Listed below are 14 point defects in crystals that contain zirconium. For each, the maximum shift of a host atom, gap between filled and empty levels, outward shift of the neighbours and defect formation energy were obtained by calculation with r2SCAN in the unnamed plane-wave code.

| crystal | crystal structure | defect | max. shift of a host atom (Å) | gap between filled and empty levels (eV) | mean outward shift of neighbours (Å) | defect formation energy (eV) |
|---|---|---|---|---|---|---|
| Sr2ZrTiO6 | I4/m | Sr vacancy, cell of 39 atoms | 0.23 | 0.000 | 0.1 | 9.6 |
| Zr2Sn2SeS7 | Cm | Sn-on-S antisite (site 2 of 5), cell of 24 atoms | 0.43 | 0.000 | 0.1 | 1.3 |
| ZrHf3O8 | Pmm2 | Zr-on-Hf antisite (site 1 of 2), cell of 48 atoms | 0.01 | 4.972 | 0.0 | 0.1 |
| ZrTi2Pb3O9 | Pmm2 | O vacancy (site 2 of 6), cell of 29 atoms | 0.22 | 0.609 | 0.1 | 5.4 |
| ZrTiGe2O8 | Immm | Ti-on-Zr antisite, cell of 48 atoms | 0.12 | 1.826 | -0.1 | 0.7 |
| Sr2ZrCu2Se5 | C2/m | Cu vacancy, cell of 29 atoms | 0.12 | 0.000 | 0.0 | 0.6 |
| ZrHf2TiO8 | I-4 | Ti vacancy, cell of 47 atoms | 0.17 | 0.840 | 0.2 | 15.6 |
| ZrHfTeS3 | – | Te-on-S antisite (site 2 of 3), sheet, cell of 36 atoms | 0.08 | 0.212 | 0.0 | 1.2 |
| ZrO2 | Pca2_1 | O vacancy (4-fold site), cell of 23 atoms | 0.08 | 1.353 | 0.0 | 0.7 |
| ZrAg3Bi3S8 | R-3m | Ag-on-Bi antisite, cell of 30 atoms | 0.59 | 0.079 | -0.1 | 1.5 |
| Zr3GeO8 | Cmmm | Zr vacancy (site 1 of 2), cell of 23 atoms | 0.58 | 0.828 | 0.2 | 16.8 |
| ZrSiC2 | R3m | Si vacancy, cell of 63 atoms | 0.56 | 0.069 | 0.5 | 6.8 |
| Y2Zr2O7 | Fd-3m | Y vacancy, cell of 43 atoms | 0.34 | 0.000 | 0.2 | 15.2 |
| ScZrAgS4 | Imma | Ag vacancy, cell of 27 atoms | 0.09 | 0.000 | 0.0 | 1.3 |

A higher defect formation energy goes, as a rule, with a larger outward shift of the neighbours. The tendency does not hold for the Ag-on-Bi antisite in ZrAg3Bi3S8 and the Zr-on-Hf antisite in ZrHf3O8. With a defect formation energy of 1.5 eV, the Ag-on-Bi antisite in ZrAg3Bi3S8 exceeds the Zr-on-Hf antisite in ZrHf3O8 (0.1 eV), but the outward shift of the neighbours of the Ag-on-Bi antisite in ZrAg3Bi3S8, -0.1 Å, is smaller than that of the Zr-on-Hf antisite in ZrHf3O8, 0.0 Å. Of all crystals listed, the Zr vacancy in Zr3GeO8 has the highest defect formation energy (16.8 eV) and the Zr-on-Hf antisite in ZrHf3O8 the lowest (0.1 eV).

The defect energies are for neutral defects, with atoms exchanged with the pure elements.